# Computed layer spacing, band gap, ionisation energy and electron affinity across sheets that contain selenium

For 13 sheets that contain selenium, the table gives the layer spacing, band gap, ionisation energy and electron affinity. These are calculated values, obtained with rVV10 in the unnamed plane-wave code.

```
crystal                      form  layer spacing (Å)  band gap (eV)  ionisation energy (eV)  electron affinity (eV)
WSe2                     2 layers               6.61           1.29                   5.119                     3.8
SbSe2                    4 layers               4.98           0.62                   4.952                     4.3
PtSnSe4                  2 layers               5.62           0.65                   5.570                     4.9
PbAs2Te2Se2              2 layers              13.46           0.42                   5.105                     4.7
Sc2Ge2Se5                2 layers              16.08           0.93                   5.988                     5.1
InSe                     2 layers               8.46           0.76                   5.767                     5.0
BiSbTeSe2    parallel, Se over Te               9.83           0.48                   5.576                     5.1
Sc4Te5Se                 2 layers              10.15           0.41                   5.381                     5.0
Sb2Se3                   2 layers               6.21           0.72                   5.242                     4.5
Al2Se5                   2 layers               6.30           1.28                   5.451                     4.2
BiSe2                    3 layers               4.85           0.72                   5.000                     4.3
BiSb5Te6Se3              2 layers              10.16           0.38                   5.123                     4.7
GeSe                     2 layers               5.66           1.07                   4.799                     3.7
```

At 5.988 eV, Sc2Ge2Se5 tops the table in ionisation energy, while GeSe sits at the bottom with 4.799 eV. There is a general tendency for a larger electron affinity to go with a higher ionisation energy. Do not expect it to hold for every pair. There are exceptions, PbAs2Te2Se2 among them. Its electron affinity (4.7 eV) is larger than that of Al2Se5 (4.2 eV), while its ionisation energy (5.105 eV) is lower than that of Al2Se5 (5.451 eV). There is also an exception in SbSe2 relative to WSe2. Its electron affinity of 4.3 eV is larger than the 3.8 eV of WSe2, but its ionisation energy of 4.952 eV is lower than WSe2's 5.119 eV.